## A table of Young's modulus, lattice parameter a and transverse speed of sound for crystals of space group Pm-3m that contain phosphorus

I calculated the Young's modulus, lattice parameter a and transverse speed of sound of 11 crystals of space group Pm-3m that contain phosphorus with PET-OMAD-S, using UPET, and the values are collected below.

| crystal | Young's modulus (GPa) | a (Å) | transverse speed of sound (km/s) |
|---|---|---|---|
| La4PTe3 | 39.38 | 6.29 | 1.487 |
| La4As3P | 48.28 | 6.11 | 1.706 |
| La4PSe3 | 58.96 | 6.01 | 1.851 |
| La4P3Se | 57.00 | 6.00 | 1.944 |
| La3ScP4 | 65.00 | 5.86 | 2.249 |
| La4PS3 | 82.86 | 5.86 | 2.329 |
| Y4As3P | 124.09 | 5.72 | 3.016 |
| Y4AsP3 | 126.39 | 5.64 | 3.272 |
| Sc4SbP3 | 130.02 | 5.41 | 3.518 |
| Lu3ZrP4 | 118.61 | 5.38 | 2.425 |
| Sc4As3P | 132.21 | 5.37 | 3.352 |

As a tendency, I see a higher transverse speed of sound in the crystals whose Young's modulus is higher. One exception is La4PSe3: its Young's modulus is higher than that of La4P3Se (58.96 GPa against 57.00 GPa), yet its transverse speed of sound is lower (1.851 km/s against 1.944 km/s). Averaged over the 6 crystals that contain lanthanum, the transverse speed of sound is 1.928 km/s, against 3.117 km/s for the rest.